### Results for films with (010) faces: ionisation energy, electron affinity and band gap

The following table covers 11 films with (010) faces. It shows their calculated ionisation energy, electron affinity and band gap, obtained with HSE06 in VASP 6.6.1. Before these calculations, each structure had been relaxed with r2SCAN.

| crystal | crystal structure | film | ionisation energy (eV) | electron affinity (eV) | band gap (eV) |
|---|---|---|---|---|---|
| Ca2Ge(010) | Pnma | 9.6 Å | 2.96 | 2.56 | 0.403 |
| Na3In2CoO6(010) | C2/m | 4.7 Å | 5.38 | 2.85 | 2.531 |
| Sc5GaN6(010) | C2/m | 4.7 Å | 3.41 | 2.96 | 0.447 |
| NbAlO4(010) | Pbcn | 11.3 Å | 7.91 | 3.65 | 4.260 |
| TaNbP2(010) | Pc | 9.4 Å | 4.08 | 3.86 | 0.216 |
| Al3Sb2As(010) | Imm2 | 19.1 Å | 5.34 | 4.04 | 1.299 |
| ZnHg2Te3(010) | Imm2 | 13.8 Å | 5.40 | 4.12 | 1.283 |
| Pb4Te2SeS(010) | C2/m | 6.6 Å | 4.63 | 4.24 | 0.396 |
| In5AsP3N(010) | Imm2 | 8.2 Å | 5.31 | 4.33 | 0.982 |
| Ga3In2As5(010) | Cm | 6.2 Å | 5.38 | 4.39 | 0.989 |
| HfTiSe4(010) | P2_1/m | 7.7 Å | 6.49 | 4.91 | 1.582 |

The ionisation energy is highest for NbAlO4(010) (7.91 eV) and lowest for Ca2Ge(010) (2.96 eV). The ionisation energy and the band gap tend to move together. A crystal with a higher ionisation energy usually has a larger band gap as well. The tendency does not hold everywhere. Take TaNbP2(010) and Ca2Ge(010). The ionisation energy of TaNbP2(010) is 4.08 eV and that of Ca2Ge(010) is 2.96 eV, so TaNbP2(010) has the higher ionisation energy. Even so, the band gap of TaNbP2(010) is smaller than that of Ca2Ge(010), 0.216 eV compared with 0.403 eV.